We calculate the net spin moments per atom of 7 crystals that contain vanadium with PBEsol, running VASP, and collect the results in this table. We derive the mean atomic mass from the chemical formula, not from the calculations.

| crystal | structure | net moment per atom (μB) | mean atomic mass (u) |
|---|---|---|---|
| VAl3O6 | R-3 | 0.200 | 22.8 |
| HfTi2VO8 | Cmmm | 0.083 | 37.8 |
| HfV7N8 | P2/m | 0.027 | 40.4 |
| KVAg2F6 | Fm-3m | 0.156 | 42.0 |
| V2FeSi | Heusler | 0.415 | 46.5 |
| ZrHfVN3 | Imm2 | 0.193 | 60.4 |
| HfVSe4 | P2_1/c | 0.173 | 90.9 |

The net spin moment per atom varies without any clear dependence on the mean atomic mass. The mean net spin moment per atom is 0.119 μB among the 4 crystals that contain hafnium and 0.257 μB among the others.

Whether all of these crystals can be made lies outside what these calculations show. Some are known only on paper.